## Maximum atomic spin moments of crystals of four elements: calculated values

Calculations with WC in SIESTA 5.4.2 gave the maximum atomic spin moments shown below for 9 crystals of four elements. Structural relaxation was done separately, with PBE, prior to these calculations. The mean atomic mass is not a calculated result. It follows from the chemical formula.

| crystal | mean atomic mass (u) | max. spin moment of an atom (μB) |
|---|---|---|
| TiVP4O14 (P1) | 22 | 1.0 |
| Sr2ZrVO6 (P4/mmm) | 41 | 0.9 |
| Sr2TiRuO6 (P4/mbm) | 42 | 1.0 |
| Ti2Nb3VN6 (Cm) | 42 | 0.5 |
| Ti2Nb3CrN6 (Cm) | 43 | 2.2 |
| Zn2CdNiO4 (Amm2) | 46 | 1.6 |
| Rb3KNi2O4 (Amm2) | 48 | 1.2 |
| HfFeCu6Sb4 (I4mm) | 92 | 2.9 |
| Fe3Ni2AgPt6 (C2/m) | 130 | 3.3 |

Crystals with a higher mean atomic mass mostly have a larger maximum atomic spin moment as well. The tendency does not hold for Ti2Nb3VN6 and TiVP4O14. Although Ti2Nb3VN6 has the higher mean atomic mass, 42 u against 22 u, its maximum atomic spin moment of 0.5 μB is smaller than the 1.0 μB of TiVP4O14. The maximum atomic spin moment ranges from 0.5 μB for Ti2Nb3VN6 to 3.3 μB for Fe3Ni2AgPt6. The 3 crystals that contain vanadium have a mean maximum atomic spin moment of 0.8 μB. The others average 2.0 μB.